Point defects in crystals that contain magnesium: outward shift of the neighbours, maximum shift of a host atom and gap between filled and empty levels

Below are 13 point defects in crystals that contain magnesium. The outward shift of the neighbours, maximum shift of a host atom and gap between filled and empty levels in the table come from PBE calculations run in VASP 6.6.1.

```
crystal	crystal structure	defect	mean outward shift of neighbours (Å)	max. shift of a host atom (Å)	gap between filled and empty levels (eV)
Mg4TeSeS2	P3m1	Se-on-Te antisite, cell of 32 atoms	-0.146	0.170	1.51
MgZn5O6	Cm	Zn vacancy (site 5 of 5), cell of 35 atoms	0.231	0.300	0.00
MgCdPCl	I2_12_12_1	Cd vacancy, cell of 31 atoms	0.925	0.953	1.36
MgZnCd2Se4	I-4	Mg-on-Zn antisite, cell of 32 atoms	0.079	0.081	1.22
MgHgS2	R3m	Mg-on-Hg antisite, cell of 28 atoms	-0.113	0.115	0.99
Mg5Te3Se2	C2/m	Mg vacancy (site 3 of 3), cell of 39 atoms	0.070	0.116	0.00
MgTe	zinc blende	Te vacancy, cell of 31 atoms	-0.368	0.368	1.75
MgBe3O4	Cm	Be vacancy (site 3 of 3), cell of 31 atoms	0.206	0.322	0.63
MgZn3O4	Amm2	O vacancy (next to 2 Mg and 2 Zn), cell of 31 atoms	-0.093	0.200	1.65
MgZnGe2O6	Pmc2_1	Mg vacancy, cell of 39 atoms	0.115	0.189	0.00
YbMg2Bi2	P-3m1	Bi vacancy, −1.2% biaxial strain in the (0001) plane, cell of 29 atoms	-0.132	0.423	0.00
Mg2SiSnN4	I-4	Si-on-Sn antisite, cell of 32 atoms	-0.278	0.283	2.15
MgZn2O3	Cm	O vacancy (site 2 of 6), cell of 23 atoms	-0.032	0.762	1.35
```

I could not find a consistent link between the maximum shift of a host atom and the gap between filled and empty levels in these data.